## Crystals that contain gallium and their band gaps

VASP calculations with HSEsol supplied the band gaps of the 9 crystals that contain gallium tabulated below. The crystal structures had been relaxed with LDA before these calculations. The mean atomic mass is not a calculated result. It follows from the chemical formula.

| crystal | structure | band gap (eV) | mean atomic mass (u) |
|---|---|---|---|
| Al3Ga3Sb5As | P3m1 | 0.2 | 81 |
| Ga2In2Te3Se | Fmm2 | 0.0 | 104 |
| GaPO4 | P3_121 | 6.8 | 27 |
| GaIn3As4 | P-43m | 0.7 | 89 |
| ZnGa2Se2S2 | Cmm2 | 2.4 | 61 |
| GaCuO2 | P6_3/mmc | 2.6 | 41 |
| Ga2AsP | P3m1 | 1.8 | 61 |
| GaInBiAs | P3m1 | 0.0 | 117 |
| GaInAsN | P3m1 | 0.0 | 68 |

A higher mean atomic mass goes, on the whole, with a smaller band gap. Compared with GaInAsN, GaIn3As4 has a higher mean atomic mass, 89 u against 68 u. Even so, its band gap of 0.7 eV is larger than that of GaInAsN, 0.0 eV. The 4 crystals that contain indium have a mean band gap of 0.2 eV. The others average 2.8 eV.

Not all of these crystals need exist outside of calculations, since calculations of this kind do not show whether they can be made.